**A look at net spin moment per atom and density of states near the Fermi level in crystals that contain vanadium**

Calculations with LAK in VASP give the net spin moment per atom and density of states near the Fermi level of 10 crystals that contain vanadium, collected in the table below. The structures themselves come from an earlier relaxation with PBEsol. No calculation was needed for the mean atomic mass, which the formula determines.

| crystal | structure | net moment per atom (μB) | mean atomic mass (u) | DOS within 0.2 eV of the Fermi level (states/eV per atom) |
|---|---|---|---|---|
| VAlO3 | R32 | 0.40 | 25.18 | 0.5 |
| VGa3 | Pm-3n | 0.72 | 65.03 | 0.5 |
| VMnSb2 | P-3m1 | 1.26 | 87.35 | 0.5 |
| VPdPtSi | Pmc2_1 | 0.59 | 95.13 | 0.4 |
| VO2 | P4_2/mnm | 0.33 | 27.65 | 0.4 |
| ZrHfVSe6 | P3m1 | 0.22 | 88.28 | 0.3 |
| HfVCu2O4 | P4/mmm | 0.35 | 52.56 | 0.2 |
| Na2HfVO4 | P4/mmm | 0.31 | 42.43 | 0.2 |
| Li2HfVO4 | P4/mmm | 0.31 | 38.41 | 0.2 |
| VPbO4 | Cmmm | 0.16 | 53.69 | 0.0 |

Looking at net spin moment per atom alone, VMnSb2 leads with 1.26 μB, and VPbO4 trails with 0.16 μB. By and large, the higher the density of states near the Fermi level, the larger the net spin moment per atom. Not every pair fits. With a density of states near the Fermi level of 0.3 states/eV per atom, ZrHfVSe6 is ahead of HfVCu2O4 at 0.2 states/eV per atom, but its net spin moment per atom of 0.22 μB is smaller than the 0.35 μB of HfVCu2O4. For net spin moment per atom, the 6 crystals that contain oxygen average 0.31 μB, against 0.70 μB for the others.